**Films that contain molybdenum compared by density of states near the Fermi level, surface energy and work function**

For 12 films that contain molybdenum, the density of states near the Fermi level, surface energy and work function were calculated with PBEsol in GPAW 26.7.0, and the results are collected below.

| crystal | crystal structure | film | DOS within 0.2 eV of the Fermi level (states/eV per atom) | surface energy (J/m²) | work function (eV) |
|---|---|---|---|---|---|
| IrMo(11-20) | WC type | 9.6 Å | 1.0 | 3.406 | 4.59 |
| MoAs2(100) | I4/mmm | 5.0 Å | 0.6 | 1.144 | 4.28 |
| TaMo(110) | CsCl type | 9.0 Å | 0.8 | 2.962 | 4.67 |
| RuMo(11-20) | WC type | 4.1 Å | 1.3 | 2.991 | 4.16 |
| Co2MoB4(001) | Immm | 18.5 Å | 0.4 | 2.663 | 5.12 |
| Pd8Mo(110) | I4/mmm | 5.8 Å | 0.9 | 1.759 | 4.97 |
| MoSiC2(11-20) | R3m | 4.6 Å | 0.4 | 2.061 | 4.72 |
| WMoC(001) | P2_12_12 | 6.0 Å | 0.7 | 3.791 | 4.46 |
| WMoC2(11-20) | P-6m2 | 4.3 Å | 0.7 | 4.003 | 4.47 |
| HfMoN2(11-20) | P-6m2 | 6.0 Å | 0.9 | 1.900 | 3.98 |
| Ti2TaMo3(010) | Cmmm | 6.9 Å | 1.2 | 2.566 | 4.74 |
| Nb2WMo2(001) | C2/m | 8.2 Å | 1.0 | 3.368 | 3.95 |

The highest surface energy belongs to WMoC2(11-20) (4.003 J/m²) and the lowest to MoAs2(100) (1.144 J/m²). Knowing the work function of one of these crystals tells us little about its surface energy. For HfMoN2(11-20) and Nb2WMo2(001), the work functions nearly agree at 3.98 eV and 3.95 eV, while the surface energies, 1.900 J/m² and 3.368 J/m², are clearly apart.